**Calculated elastic constant C44 and Poisson's ratio of crystals of space group R-3m that contain oxygen**

UPET was used with PET-MAD-S 1.6 to calculate the elastic constant C44 and Poisson's ratio of the 7 crystals of space group R-3m that contain oxygen tabulated below. Please note that the mean atomic mass is fixed by the formula alone and is not one of the calculated quantities.

```
crystal,mean atomic mass (u),C44 (GPa),Poisson's ratio
Ba2AuClO2,89.8,10,0.36
GaCuO2,41.3,36,0.32
GaAgO2,52.4,14,0.36
NaLiCo2O4,26.5,66,0.24
Sr3V2O8,37.9,36,0.31
PtSnO2,86.4,15,0.41
AgBiO2,87.2,6,0.41
```

Crystals with a higher Poisson's ratio generally also have a higher mean atomic mass, although the pattern is not without exceptions. The trend does not hold for PtSnO2 and Ba2AuClO2. Although PtSnO2 has the higher Poisson's ratio of the two (0.41 versus 0.36), its mean atomic mass of 86.4 u is lower than that of Ba2AuClO2 (89.8 u).